The table holds calculated distance to the site's neighbours, change in volume per atom and substitution energy. It covers 15 magnesium-doped crystals. The method is MACE-MPA-0, and the program is MACE.

| crystal | crystal structure | defect | mean distance to neighbours (Å) | change in volume (%) | substitution energy (eV) |
|---|---|---|---|---|---|
| Sc3InN4 | Pmm2 | Mg-doped, +2% biaxial strain in the (001) plane, cell of 32 atoms | 2.231 | -0.191 | 2.5 |
| TiNbB2 | Amm2 | Mg-doped, cell of 28 atoms | 2.446 | 0.306 | 2.5 |
| AlNi | CsCl type | Mg-doped, cell of 32 atoms | 2.636 | 2.363 | 2.2 |
| Al6CoCu2Ag | P3m1 | Mg-doped, cell of 30 atoms | 2.762 | 3.253 | 1.8 |
| Fe | bcc | Mg-doped, cell of 32 atoms | 2.560 | 0.913 | 0.9 |
| InNi3Sn2 | P6/mmm | Mg-doped, cell of 36 atoms | 2.674 | -0.224 | -0.1 |
| AlAg6Bi | Pmm2 | Mg-doped, cell of 32 atoms | 2.993 | 0.629 | -0.5 |
| GaInAs2 | R3m | Mg-doped, cell of 28 atoms | 2.588 | -0.475 | -0.5 |
| Zn2Cd4Se5S | P3m1 | Mg-doped, cell of 36 atoms | 2.629 | 0.730 | -1.1 |
| Ga2InN3 | P3m1 | Mg-doped, cell of 24 atoms | 2.060 | -1.587 | -1.3 |
| InN | wurtzite | Mg-doped, cell of 36 atoms | 2.145 | -0.893 | -1.4 |
| GaIn5N6 | P31m | Mg-doped, cell of 36 atoms | 2.163 | -0.617 | -1.4 |
| Cu3AsSe4 | I-42m | Mg-doped, cell of 32 atoms | 2.579 | 2.169 | -1.6 |
| NaBiO3 | R-3 | Mg-doped, cell of 30 atoms | 2.196 | -3.140 | -2.5 |
| CsCdF3 | cubic perovskite | Mg-doped, cell of 35 atoms | 2.098 | -3.289 | -3.6 |

The change in volume per atom ranges from -3.289 % for Mg-doped CsCdF3 to 3.253 % for Mg-doped Al6CoCu2Ag. A larger change in volume per atom tends to go with a larger distance to the site's neighbours. Mg-doped Fe and Mg-doped InNi3Sn2 are one exception to this. The change in volume per atom of Mg-doped Fe is larger (0.913 % against -0.224 %). Its distance to the site's neighbours is smaller (2.560 Å against 2.674 Å). The 3 crystals that contain aluminium have a mean change in volume per atom of 2.082 %. The others have a mean of -0.525 %.

The defects here are neutral. Atoms are exchanged with the pure elements in computing their energies.